For 8 point defects in crystals that contain indium I calculated maximum shift of a host atom and outward shift of the neighbours with CHGNet 0.3.0. The runs were done in the chgnet package, and the results are in the table.

| crystal | crystal structure | defect | max. shift of a host atom (Å) | mean outward shift of neighbours (Å) |
|---|---|---|---|---|
| In2SbAs | P-4m2 | In-on-Sb antisite, +2% biaxial strain in the (001) plane, cell of 32 atoms | 0.062 | -0.01 |
| GaIn4As5 | R3m | As-on-In antisite (site 1 of 4), cell of 30 atoms | 0.086 | -0.07 |
| YSc2InN4 | P2/m | In vacancy, cell of 31 atoms | 0.159 | 0.14 |
| In4Sb2AsP | Pmm2 | Sb vacancy (site 1 of 2), cell of 31 atoms | 0.206 | -0.19 |
| Sc3InO6 | R3 | In vacancy, cell of 39 atoms | 0.225 | 0.17 |
| Sc2Al2InN5 | R3m | N-on-Sc antisite (site 1 of 2), cell of 40 atoms | 0.499 | -0.19 |
| VInO4 | P2/c | V vacancy, cell of 23 atoms | 0.537 | 0.37 |
| Rb3InS3 | C2/m | In vacancy, cell of 27 atoms | 1.167 | -0.11 |

I see no consistent connection between maximum shift of a host atom and outward shift of the neighbours in these data.